10 crystals that contain cobalt listed. Their minimum optical phonon frequency and maximum zone-centre phonon frequency without LO shift were calculated with PET-OMat-S, run in UPET.

```
crystal      structure  min. optical phonon at Γ (cm⁻¹)  max. phonon at Γ, no LO shift (cm⁻¹)
Al2CoO4         spinel                            180.7                                 744.2
TiCoNiSi2        I-4m2                            172.4                                 540.9
SrCoCO2         P4/mmm                           -197.4                                 437.2
ZrCo6SiGe5        P6mm                           -110.5                                 404.1
CoPt2Si6         P-3m1                             36.3                                 384.3
Co3Cu             Cmmm                             97.3                                 282.1
Co4PdPt           R-3m                            -76.9                                 271.1
CoNiCu            I4mm                            157.8                                 262.7
In6CoCu2Pd3       P2/m                             38.8                                 231.7
Co4AgPdSn2         R3m                            -54.1                                 198.1
```

Minimum optical phonon frequency runs from -197.4 cm⁻¹ for SrCoCO2 up to 180.7 cm⁻¹ for Al2CoO4. In this table, minimum optical phonon frequency does not track maximum zone-centre phonon frequency without LO shift in any visible way. Negative values in the phonon table are imaginary frequencies. The structure is not stable in this form.